For 6 crystals of space group Fmmm that contain tungsten, the table lists formation energy and mean nearest-neighbour distance as calculated at the PBE level in the unnamed code. The mean atomic mass needs no calculation. I derived it from the formula of each crystal.

```
crystal  formation energy (eV/atom)  mean atomic mass (u)  mean nearest-neighbour distance (Å)
W5Mo2                       -0.0063                158.73                                2.747
Ti2W3                       -0.0194                129.45                                2.739
Nb2W3                       -0.0516                147.47                                2.763
Ta2W3                       -0.0622                182.68                                2.768
TaW2                        -0.0637                182.88                                2.750
W2MoSi6                     -0.3923                 70.24                                2.607
```

Where the mean atomic mass is higher, the mean nearest-neighbour distance tends to be larger too. W5Mo2 goes against this. Its mean atomic mass is higher than that of Nb2W3 (158.73 u against 147.47 u), yet its mean nearest-neighbour distance is smaller (2.747 Å against 2.763 Å). At the top end of mean nearest-neighbour distance is Ta2W3 with 2.768 Å. At the bottom end is W2MoSi6 with 2.607 Å.